The effective electron mass and volume per atom of crystals that contain iodine

We consider here 8 crystals that contain iodine, whose effective electron mass and volume per atom were computed with MS2 in VASP and are listed in the table that follows. The mean atomic mass requires no calculation, being determined by the composition.

\begin{tabular}{lrrrr}
\hline
crystal & structure & mean atomic mass (u) & electron mass (mₑ) & volume per atom (Å³) \\
\hline
Ca2Cd2SbAsI2 & Fmm2 & 94.43 & 0.218 & 40.7 \\
Rb2CdI2Cl2 & I4/mmm & 86.86 & 0.476 & 36.8 \\
Cs2HI & P4/mbm & 98.43 & 0.703 & 43.1 \\
KAs4IO6 & P6/mmm & 46.81 & 0.366 & 18.8 \\
CsI & CsCl type & 129.91 & 0.312 & 49.1 \\
Bi4Se4I3Br & Pm & 134.37 & 0.333 & 33.2 \\
Rb2CdI4 & I4/mmm & 112.99 & 0.506 & 46.0 \\
BiSeI & Pnma & 138.28 & 0.314 & 33.8 \\
\hline
\end{tabular}

The volume per atom ranges from 18.8 Å³ for KAs4IO6 to 49.1 Å³ for CsI. The mean atomic mass does not appear to follow the volume per atom in any consistent way here.

These results do not show that all of the crystals can be made. Some of them have so far been described only on paper.